This table gathers calculated effective electron mass, minimum direct gap and effective hole mass for 10 crystals that contain scandium. The calculations were done in FLEUR with LDA. The crystal structures had been relaxed with PBEsol before these calculations. The mean atomic mass in the table is not a result of the calculations. It follows directly from the formula.

| crystal | structure | mean atomic mass (u) | electron mass (mₑ) | minimum direct gap (eV) | hole mass (mₑ) |
|---|---|---|---|---|---|
| LuScO3 | P2_1/m | 54 | 1.1 | 3.9 | 0.952 |
| LuScO3 | P3m1 | 54 | 1.0 | 3.9 | 0.845 |
| YScO3 | P3m1 | 36 | 1.0 | 4.0 | 0.888 |
| NaScTe2 | I4/mcm | 81 | 0.6 | 0.7 | 0.527 |
| ScAgO2 | P6_3/mmc | 46 | 0.6 | 2.7 | 1.418 |
| LiScS2 | R-3m | 29 | 0.5 | 2.3 | 0.483 |
| ScAl2GaN4 | Cm | 28 | 0.5 | 3.3 | 0.706 |
| ScGaN2 | R-3m | 36 | 0.5 | 2.8 | 0.656 |
| Y2ScGaN4 | R3m | 44 | 0.3 | 1.3 | 0.593 |
| Sc3In2N5 | I4/mmm | 43 | 0.3 | 0.5 | 0.527 |

The largest effective hole mass belongs to ScAgO2 (1.418 mₑ). The smallest effective hole mass belongs to LiScS2 (0.483 mₑ). As a rule of thumb for this table, the minimum direct gap is larger in crystals whose effective hole mass is larger.

ScAgO2 and LuScO3 (P3m1) go against this. Although ScAgO2 has the larger effective hole mass of the two, 1.418 mₑ against 0.845 mₑ, its minimum direct gap is smaller, 2.7 eV against 3.9 eV. Taking only the 4 crystals that contain oxygen, we get a mean effective hole mass of 1.026 mₑ. The other crystals give 0.582 mₑ.